This table holds calculated maximum gap near the Fermi level and maximum atomic spin moment for 8 point defects in crystals that contain phosphorus, obtained with r2SCAN+rVV10 in the unnamed code. Before these calculations, the crystal structures were relaxed with r2SCAN.

| crystal | crystal structure | defect | max. gap near the Fermi level (eV) | max. spin moment of an atom (μB) |
|---|---|---|---|---|
| AlGa3As2P2 | Cm | Pb-doped, cell of 32 atoms | 0.89 | 0.11 |
| Al4AsP3 | Amm2 | Sn-doped, cell of 48 atoms | 0.66 | 0.12 |
| Cu2AgPS4 | Pmn2_1 | Pb-doped, cell of 32 atoms | 0.38 | 0.22 |
| Cu2WP2Cl2 | – | Cl vacancy, sheet, cell of 27 atoms | 0.58 | 0.33 |
| CuPN2 | I-42d | Fe-doped, cell of 32 atoms | 0.96 | 2.56 |
| GaInP2 | Pmn2_1 | Fe-doped, cell of 32 atoms | 0.50 | 3.47 |
| AlGaIn2As2P2 | Fmm2 | Fe-doped, cell of 32 atoms | 0.30 | 3.50 |
| Cu3PSe4 | Pmn2_1 | Mn-doped, cell of 32 atoms | 0.22 | 4.14 |

Of all entries, the maximum atomic spin moment was largest for Mn-doped Cu3PSe4 (4.14 μB) and smallest for Pb-doped AlGa3As2P2 (0.11 μB). On the whole, the maximum atomic spin moment fell as the maximum gap near the Fermi level rose, though not in every case. One exception was Fe-doped CuPN2: its maximum gap near the Fermi level was larger than that of Sn-doped Al4AsP3 (0.96 eV against 0.66 eV), yet its maximum atomic spin moment was larger (2.56 μB against 0.12 μB).